Width of the top valence band and density of crystals that contain aluminium

The table below lists the width of the top valence band and density of 7 crystals that contain aluminium, as calculated with PBEsol in the unnamed plane-wave code.

| crystal | top valence band width (eV) | density (g/cm³) |
|---|---|---|
| AlBiO3 (R3c) | 0.5 | 8.56 |
| LuAlO3 (P6_3/mmc) | 0.7 | 7.37 |
| LaAlO3 (R-3c) | 0.5 | 6.58 |
| Al2O3 (corundum) | 0.6 | 3.96 |
| AlN (zinc blende) | 2.7 | 3.25 |
| Al3BC (P6_3/mmc) | 2.1 | 2.85 |
| Al2O3 (Cmc2_1) | 0.3 | 2.55 |

At the upper end of the width of the top valence band values stands AlN, with 2.7 eV. At the lower end stands Al2O3 (Cmc2_1), with 0.3 eV. No consistent relation between the width of the top valence band and the density can be seen in these data.